The table below lists the elastic constant C13, mean nearest-neighbour distance and elastic constant C12 of 8 crystals that contain hafnium, calculated with PET-OMat-S in UPET 0.3.1.

| crystal | C13 (GPa) | mean nearest-neighbour distance (Å) | C12 (GPa) |
|---|---|---|---|
| Hf5P4C (I4/m) | 43.10 | 2.44 | 78.64 |
| SrHfZn6Ge3 (P-6) | 45.62 | 2.66 | 53.76 |
| Hf2C (CdI2 type) | 60.53 | 2.27 | 72.86 |
| ZrHfFe4 (P-6m2) | 64.09 | 2.60 | 57.39 |
| Sr2HfCrO6 (P4/mmm) | 78.78 | 2.12 | 111.57 |
| HfTaNbN3 (I4mm) | 128.68 | 2.18 | 295.86 |
| Zr4HfC2N3 (R-3m) | 139.72 | 2.30 | 130.52 |
| HfTi2CN2 (P3m1) | 150.62 | 2.17 | 141.51 |

The mean nearest-neighbour distance and the elastic constant C12 broadly move in opposite directions. Crystals with a larger mean nearest-neighbour distance mostly have a lower elastic constant C12. An exception is HfTaNbN3: its mean nearest-neighbour distance (2.18 Å) is larger than that of Sr2HfCrO6 (2.12 Å), yet its elastic constant C12 (295.86 GPa) is higher than that of Sr2HfCrO6 (111.57 GPa). The largest mean nearest-neighbour distance in the table belongs to SrHfZn6Ge3 (2.66 Å), and the smallest to Sr2HfCrO6 (2.12 Å). With mean nearest-neighbour distances of 2.18 Å and 2.17 Å, HfTaNbN3 and HfTi2CN2 hardly differ in this respect, whereas their elastic constants C12 of 295.86 GPa and 141.51 GPa do.